The table lists the shear modulus, lattice parameter c and Debye temperature of 8 crystals with the rutile structure, calculated with PET-OMat-S in UPET.

```
crystal  shear modulus (GPa)  c (Å)  elastic Debye temperature (K)
MnF2                    29.1   3.35                         389.64
FePb2                   32.9   3.34                         201.35
MgH2                    33.6   3.02                         737.11
CoF2                    36.3   3.19                         416.57
NiF2                    45.6   3.11                         462.16
NbO2                    94.2   2.95                         591.19
TiO2                   110.5   2.97                         778.18
SiO2                   195.9   2.69                        1129.81
```

The lattice parameter c is largest for MnF2 (3.35 Å) and smallest for SiO2 (2.69 Å). Where the Debye temperature is higher, the lattice parameter c is mostly smaller. MnF2 runs against this: its Debye temperature is higher than that of FePb2 (389.64 K against 201.35 K), but its lattice parameter c is larger (3.35 Å against 3.34 Å). The lattice parameter c averages 2.87 Å over the 3 crystals that contain oxygen and 3.20 Å over all others.